### Computed outward shift of the neighbours, maximum shift of a host atom and defect formation energy for a set of point defects in crystals that contain silicon

This table collects the outward shift of the neighbours, maximum shift of a host atom and defect formation energy of 17 point defects in crystals that contain silicon. The values come from MACE-MPA-0 calculations carried out in MACE.

| crystal | crystal structure | defect | mean outward shift of neighbours (Å) | max. shift of a host atom (Å) | defect formation energy (eV) |
|---|---|---|---|---|---|
| TiCoNiSi6 | P3m1 | Co-on-Si antisite (next to 3 Co, 6 Si and 1 Ti), cell of 36 atoms | -0.05 | 0.14 | 0.5 |
| Mo3Si5Ge | Fmm2 | Si vacancy (next to 3 Ge, 5 Mo and 2 Si), cell of 26 atoms | -0.01 | 0.15 | 1.9 |
| SnSiO4 | I4_1/amd | Sn vacancy, cell of 35 atoms | 0.11 | 0.15 | 10.6 |
| Si2Ge3SnN8 | Pm | N vacancy (site 2 of 8), cell of 27 atoms | -0.13 | 0.39 | 1.4 |
| Si2GeN4 | Cc | Si-on-Ge antisite, cell of 28 atoms | -0.09 | 0.10 | -2.5 |
| Si3GeO8 | Immm | Ge-on-Si antisite (site 2 of 2), cell of 36 atoms | 0.07 | 0.09 | 3.1 |
| SiGe5 | P6_3mc | Ge-on-Si antisite, cell of 48 atoms | 0.05 | 0.06 | 0.0 |
| SiGe3 | P2_1/m | Si-on-Ge antisite (site 1 of 3), +2% biaxial strain in the (001) plane, cell of 32 atoms | -0.05 | 0.05 | 0.1 |
| Ni3RuSi8 | Pm-3m | Si vacancy, cell of 23 atoms | -0.01 | 0.09 | 1.3 |
| Si2Ge | C2/m | Si-on-Ge antisite, cell of 36 atoms | -0.04 | 0.04 | 0.0 |
| SiGeN2O | Cm | O vacancy (next to 2 Ge), cell of 29 atoms | -0.25 | 0.29 | 3.7 |
| Si9Ge | I-4m2 | Ge-on-Si antisite (site 4 of 5), cell of 50 atoms | 0.03 | 0.04 | 0.1 |
| TiSiO4 | F-43m | Si vacancy, cell of 23 atoms | -0.11 | 0.11 | 15.8 |
| Si | P6_3/mmc | Si vacancy, cell of 35 atoms | -0.24 | 0.27 | 2.7 |
| SiGe | Amm2 | Si-on-Ge antisite (next to 1 Ge and 3 Si), −1.2% biaxial strain in the (100) plane, cell of 32 atoms | -0.04 | 0.04 | -0.1 |
| Si4Ge3C | P-43m | Si-on-Ge antisite, cell of 32 atoms | -0.04 | 0.04 | -0.1 |
| Si3SnO8 | C2/m | Si vacancy (site 2 of 2), cell of 47 atoms | 0.15 | 0.18 | 11.9 |

The defect formation energy ranges from -2.5 eV for the Si-on-Ge antisite in Si2GeN4 to 15.8 eV for the Si vacancy in TiSiO4. A larger maximum shift of a host atom generally goes with a higher defect formation energy. An exception is the N vacancy in Si2Ge3SnN8. With a larger maximum shift of a host atom than the Si vacancy in TiSiO4 (0.39 Å and 0.11 Å), it has the lower defect formation energy (1.4 eV and 15.8 eV).